Each row of the table is one of 14 crystals of three elements, and the columns give the effective hole mass and band gap. These values were obtained by calculation with TASK in VASP. The geometry of each crystal comes from an earlier relaxation with r2SCAN, a separate method.

| crystal | hole mass (mₑ) | band gap (eV) |
|---|---|---|
| In6AsN5 (P31m) | 0.132 | 0.336 |
| Ga3InS6 (P1) | 1.137 | 3.084 |
| Mg4Bi2O (I4/mmm) | 0.308 | 1.280 |
| Na3AsS4 (I-42m) | 2.426 | 3.312 |
| Al2Se2S (Imm2) | 1.333 | 3.681 |
| ScIn5N6 (P-4m2) | 0.575 | 0.874 |
| IrHS2 (R3m) | 0.886 | 2.025 |
| BeCd2Se3 (Cc) | 0.543 | 2.689 |
| TiSnS4 (I-4) | 1.054 | 1.625 |
| ZnWN2 (P6_3/mmc) | 0.607 | 0.705 |
| AlGa4P5 (I-4m2) | 0.272 | 2.354 |
| InPO4 (I4_1/amd) | 6.709 | 5.111 |
| Zn3HgS4 (P3m1) | 0.620 | 2.054 |
| CaTiN2 (P3m1) | 0.708 | 2.243 |

- Scanning the band gap column, you will find the largest value for InPO4, at 5.111 eV, and the smallest for In6AsN5, at 0.336 eV.
- As a rough rule, crystals with a larger effective hole mass also tend to have a larger band gap.
- The trend breaks for TiSnS4 and BeCd2Se3: TiSnS4 has a larger effective hole mass (1.054 mₑ, against 0.543 mₑ for BeCd2Se3), but the band gap of TiSnS4 is smaller, at 1.625 eV against 2.689 eV.
- The 4 crystals that contain nitrogen have a mean band gap of 1.039 eV. For the others the mean is 2.721 eV.